### Results for crystals that contain beryllium: volume per atom and density

The table below lists the volume per atom and density of 9 crystals that contain beryllium, all of which I calculated with r2SCAN+rVV10 in VASP 6.6.1.

```
crystal,volume per atom (Å³),density (g/cm³)
BePb2P2 (R-3m),23.27,6.93
BePbBr6 (R-3),26.74,5.40
Be2Sb3P (P-6m2),21.31,5.38
BeTe (zinc blende),22.51,5.04
Be2As3P (R-3m),17.76,4.27
BeSe (zinc blende),17.14,4.26
YBeCl5 (P4/mmm),21.56,3.03
Be3C (I4/mmm),6.96,2.33
Be2Si (antifluorite),12.29,2.08
```

- There is a rough trend in the table. The crystals with a larger volume per atom usually also have a higher density.
- An example that breaks the pattern is YBeCl5 compared with Be2As3P. Its volume per atom (21.56 Å³) is larger than that of Be2As3P (17.76 Å³), and still its density (3.03 g/cm³) is lower than the 4.27 g/cm³ of Be2As3P.
- To get the density, I divided the mean atomic mass in u by the volume per atom in Å³ and multiplied the result by 1.6605, which gives g/cm³.
- For the 3 crystals that contain phosphorus, I got a mean density of 5.53 g/cm³, compared with 3.69 g/cm³ for all other crystals in the table.
- At the top of the range for density is BePb2P2 with 6.93 g/cm³, and at the bottom is Be2Si with 2.08 g/cm³.